Values of band gaps were calculated for 13 crystals of space group R3m using MVS in VASP 6.6.1 and are tabulated here. All structures had previously been relaxed with r2SCAN. The column for mean atomic mass is derived from the formula of each crystal and involves no calculation.

| crystal | band gap (eV) | mean atomic mass (u) |
|---|---|---|
| Ti2AlN | 0.0 | 34.2 |
| Ti2SiN | 0.0 | 34.5 |
| TiNb3CN3 | 0.0 | 47.6 |
| Si3Ge4C | 0.0 | 48.3 |
| Ti2InN | 0.0 | 56.1 |
| Si3Ge4Sn | 0.5 | 61.7 |
| ScZnAsSe | 2.3 | 66.1 |
| Si3Ge4Pb | 0.0 | 72.7 |
| Al2GaIn2As5 | 1.6 | 72.8 |
| AlCdAsSe | 2.5 | 73.3 |
| Al2GaIn2Sb5 | 1.2 | 96.2 |
| ZnTlAsSe | 0.7 | 105.9 |
| BiSb | 0.2 | 165.4 |

Averaged over the 4 crystals that contain arsenic, the band gap is 1.8 eV. For the rest of the table the mean is 0.2 eV. The mean atomic mass mostly increases along with the band gap, with some exceptions. ScZnAsSe is an exception to this: its band gap is larger than that of BiSb (2.3 eV against 0.2 eV), yet its mean atomic mass is lower (66.1 u against 165.4 u).